**Table of band gap and refractive index for crystals of space group P-43m**

We calculated the band gap and refractive index of 16 crystals of space group P-43m. The method was PBE, and the program was Quantum ESPRESSO 7.5. The mean atomic mass needs no calculation. The formula fixes it.

```
crystal	mean atomic mass (u)	band gap (eV)	long-wavelength refractive index
AlB3N4	14.43	3.60	2.2
B4PN3	14.53	1.73	2.5
Al3BN4	18.47	3.37	2.2
SiGeC4N8	18.63	4.40	1.6
Mg3ZnO4	25.29	2.67	1.8
Si3GeC4	25.62	1.64	2.7
Al4AsP3	34.47	1.31	2.9
Ga3AlN4	36.52	2.18	2.4
SiGe3C4	36.75	1.77	2.8
Mg4HfN4	36.86	2.28	2.4
Na3LiBr4	49.44	4.25	1.5
NaTiCu3Se4	64.15	1.36	2.6
Na3LiI4	72.94	3.83	1.6
Mg3ZnTe4	81.09	1.80	2.5
TaCu3Se4	85.93	1.60	2.6
TaCu3Te4	110.25	1.12	3.0
```

The refractive index ranges from 1.5 for Na3LiBr4 to 3.0 for TaCu3Te4. The refractive index and the band gap tend to move in opposite ways. A higher refractive index usually comes with a smaller band gap. NaTiCu3Se4 and SiGe3C4 are a counterexample. With 2.8 against 2.6, SiGe3C4 has the higher refractive index. But its band gap is larger: 1.77 eV, against 1.36 eV for NaTiCu3Se4. Of the crystals here, 3 contain sodium. For them the mean refractive index is 1.9, against 2.4 for the others.